**Electron affinity, minimum direct gap and ionisation energy across sheets that contain cadmium**

Here we turn to 6 sheets that contain cadmium. Their electron affinity, minimum direct gap and ionisation energy, as calculated with LDA in VASP 6.6.1, are listed in the table that follows. The crystal structures used here had been relaxed beforehand with PBE+D3(BJ).

| crystal | form | electron affinity (eV) | minimum direct gap (eV) | ionisation energy (eV) |
|---|---|---|---|---|
| CdGeI4 | 2 layers | 4.33 | 2.24 | 6.07 |
| CdBiClO2 | 2 layers | 4.41 | 2.93 | 7.31 |
| ZnCdP2S6 | single layer | 4.26 | 2.40 | 6.31 |
| CaCdBr4 | 2 layers | 4.52 | 3.05 | 7.53 |
| MgCdCl4 | 2 layers | 4.18 | 3.94 | 8.12 |
| CdCl2 | 3 layers | 4.78 | 3.36 | 8.13 |

- We can see a general tendency here: where the ionisation energy is higher, the minimum direct gap is mostly larger as well.
- Looking closely, CdCl2 and MgCdCl4 do not fit the pattern. The ionisation energy is 8.13 eV for CdCl2 and 8.12 eV for MgCdCl4, while the minimum direct gap is 3.36 eV for CdCl2 and 3.94 eV for MgCdCl4, so the minimum direct gap of CdCl2 is smaller.
- Averaging over the 3 crystals that contain chlorine, we obtain a minimum direct gap of 3.41 eV, whereas the rest of the table gives 2.56 eV.